The table lists bulk modulus, mean nearest-neighbour distance and estimated Vickers hardness for 16 crystals that contain boron, all calculated with PBEsol in the unnamed plane-wave code.

```
crystal       structure  bulk modulus (GPa)  mean nearest-neighbour distance (Å)  estimated Vickers hardness (GPa)
B2PN                 Cm              237.88                                1.682                              33.0
In2BSb3            Imm2               54.28                                2.466                               4.3
GaB2SbP2           P3m1              108.29                                2.111                              12.0
B6SbP5             P31m              156.94                                1.978                              22.0
GaBP2                Cm              118.68                                2.064                              13.0
B6P5N              P31m              190.19                                1.792                              26.7
GaB2P3             P3m1              123.83                                2.018                              13.3
Al2GaInB2Sb6         C2               61.05                                2.511                               4.8
AlIn2BP4             Cm               82.26                                2.219                               6.3
Al2B4Sb2AsP3         Cm              104.53                                2.117                              11.1
GaBP2               R3m              111.43                                2.068                              12.1
GaBP2              P3m1              110.19                                2.095                              11.1
B7Sb2As2P3          R3m              136.88                                2.029                              18.1
GaBSb2             P3m1               69.10                                2.395                               5.9
GaB2SbAs2          P3m1               95.50                                2.143                              10.5
AlB2Sb3          C222_1               81.10                                2.344                               8.2
```

As a rule, though with exceptions, the estimated Vickers hardness is higher in crystals whose bulk modulus is higher. Compared with AlB2Sb3, AlIn2BP4 has a higher bulk modulus, 82.26 GPa against 81.10 GPa, and nevertheless a lower estimated Vickers hardness, 6.3 GPa against 8.2 GPa. Averaged over the 3 crystals that contain indium, the estimated Vickers hardness is 5.1 GPa. The remaining crystals average 15.2 GPa.